Below are the c-axis product of resistivity and mean free path and mean nearest-neighbour distance of 14 crystals of space group P4/mmm. They were calculated with the unnamed plane-wave code, using r2SCAN.

| crystal | c-axis product of resistivity and mean free path (×10⁻¹⁶ Ω m²) | mean nearest-neighbour distance (Å) |
|---|---|---|
| Pt3Ir | 6.1 | 2.7339 |
| Al2NiPt | 8.6 | 2.5372 |
| Zn2CuAg | 9.1 | 2.5798 |
| CoW | 9.4 | 2.6210 |
| MgZn2Cu | 9.8 | 2.6137 |
| Al2NiRh | 10.4 | 2.5161 |
| AlRu3W2 | 13.7 | 2.6346 |
| TaAu3 | 13.7 | 2.8761 |
| CoAuSn4 | 13.8 | 2.7329 |
| In2CuIr | 15.1 | 2.7991 |
| Al3AuRu2 | 25.4 | 2.5745 |
| ZrTiC2 | 26.1 | 2.2638 |
| VWGe4 | 41.2 | 2.6505 |
| Ta2AlRu3 | 58.9 | 2.6757 |

No clear relation between c-axis product of resistivity and mean free path and mean nearest-neighbour distance was seen in this table.